### Films with (001) faces, minimum direct gap and ionisation energy

Calculated values, r2SCAN in GPAW: minimum direct gap and ionisation energy for 9 films with (001) faces, one row per crystal. The crystal structures had been relaxed with PBEsol before these calculations.

| crystal | crystal structure | film | minimum direct gap (eV) | ionisation energy (eV) |
|---|---|---|---|---|
| OsSe2(001) | – | 9 Å, Se at the surface | 0.4 | 4.911 |
| YN(001) | – | 7 Å, Y at the surface | 0.7 | 3.273 |
| Li2Cu4S3(001) | – | 8 Å, Li at the surface | 0.7 | 3.112 |
| Cu4Ag2S3(001) | – | 8 Å, Ag at the surface | 0.9 | 3.880 |
| PbSe(001) | rock salt | 15.3 Å | 0.9 | 4.494 |
| GaN(001) | – | 8 Å, Ga at the surface | 2.3 | 4.857 |
| Mg3Ge2O5(001) | – | 10 Å, Ge at the surface | 2.9 | 5.327 |
| RbKH2(001) | – | 11 Å, Rb at the surface | 3.7 | 3.337 |
| KNaH2(001) | – | 11 Å, Na at the surface | 4.0 | 4.608 |

The minimum direct gap runs from 0.4 eV for OsSe2(001) up to 4.0 eV for KNaH2(001). Sorting by the ionisation energy does not bring the minimum direct gap into any recognisable order. YN(001) and RbKH2(001) have nearly the same ionisation energy (3.273 eV and 3.337 eV), but clearly different minimum direct gaps (0.7 eV and 3.7 eV).